The electron affinity and ionisation energy shown below were computed for 16 films with (11-20) faces using PBEsol+D3(BJ) in GPAW. All calculations start from crystal structures that were first relaxed with PBE.

```
crystal            crystal structure   film  electron affinity (eV)  ionisation energy (eV)
AlH3(11-20)                     R-3c  6.7 Å                   4.259                   6.384
ZnCdSeS(11-20)                  P3m1  4.1 Å                   3.708                   6.171
Cd2SeS(11-20)                   P3m1  8.6 Å                   4.398                   6.010
ZnHg2SeS2(11-20)                P3m1  8.3 Å                   4.729                   5.715
GaP(11-20)                  wurtzite  5.8 Å                   4.535                   5.665
Cd3TeSeS(11-20)                 P3m1  6.6 Å                   4.184                   5.629
GaInP2(11-20)                    R3m  4.1 Å                   3.714                   5.585
CdHgTeS(11-20)                  P3m1  8.9 Å                   4.516                   5.582
InAuTeSe(11-20)                  R3m  9.1 Å                   4.570                   5.252
HgZnTe2(11-20)                   R3m  9.0 Å                   4.085                   5.144
Al2SbAs(11-20)                   R3m  6.3 Å                   5.021                   5.112
In2SbAs(11-20)                  P3m1  9.0 Å                   4.085                   4.944
Ga2InSb2As(11-20)               P3m1  8.8 Å                   4.016                   4.756
Sb(11-20)                       R-3m  6.6 Å                   4.293                   4.624
Si2GeC(11-20)                   P3m1  6.9 Å                   4.354                   4.455
SiPbC2(11-20)                    R3m  6.8 Å                   3.718                   3.906
```

- Among these crystals, Al2SbAs(11-20) has the largest electron affinity, at 5.021 eV, while ZnCdSeS(11-20) has the smallest, at 3.708 eV.
- For these crystals, the electron affinity and the ionisation energy appear to vary independently of one another.
- Although the electron affinity of Cd2SeS(11-20) (4.398 eV) is close to that of Si2GeC(11-20) (4.354 eV), the ionisation energy is quite different: 6.010 eV for Cd2SeS(11-20) against 4.455 eV for Si2GeC(11-20).